Crystals that contain gold and their Young's modulus and elastic constant C44

The Young's modulus and elastic constant C44 in this table came from EAM calculations run in LAMMPS 22 Jul 2025, one for each of the 17 crystals that contain gold.

```
crystal    structure  Young's modulus (GPa)  C44 (GPa)
Au3Pd          P-6m2                   91.1       25.4
Zr2FeAu3        R-3m                  115.2       35.5
FeNi4Au2        R-3m                  110.4       39.1
Ni3Au           R-3m                  110.5       39.2
Co2Au3          R-3m                  121.7       40.0
Ag2Au3Pt        P4mm                   90.8       44.5
Au7Pd          Fm-3m                   86.3       46.4
MgAuPd6       P4/mmm                   96.5       52.8
Ag6AuPd       P4/mmm                   96.5       54.0
Ni3Au5          P4mm                   87.0       58.3
AuPt3     Cu3Au type                  130.2       58.5
AlAuPd6       P4/mmm                  116.0       59.8
Au7W           Im-3m                   70.6       61.5
AuPt7          Fm-3m                  147.6       65.7
FeAuPd6       P4/mmm                  134.4       71.1
Fe6AuPt       P4/mmm                  112.1       77.2
Ni2Au         I4/mmm                   85.8       83.4
```

Put side by side, Young's modulus and elastic constant C44 showed no clear relation for these crystals. Ni2Au stood out with the highest elastic constant C44 of the set, 83.4 GPa, and Au3Pd with the lowest elastic constant C44, 25.4 GPa. For Zr2FeAu3 and AlAuPd6 the Young's modulus was practically the same (115.2 GPa and 116.0 GPa), while the elastic constant C44 was not, with 35.5 GPa for Zr2FeAu3 and 59.8 GPa for AlAuPd6.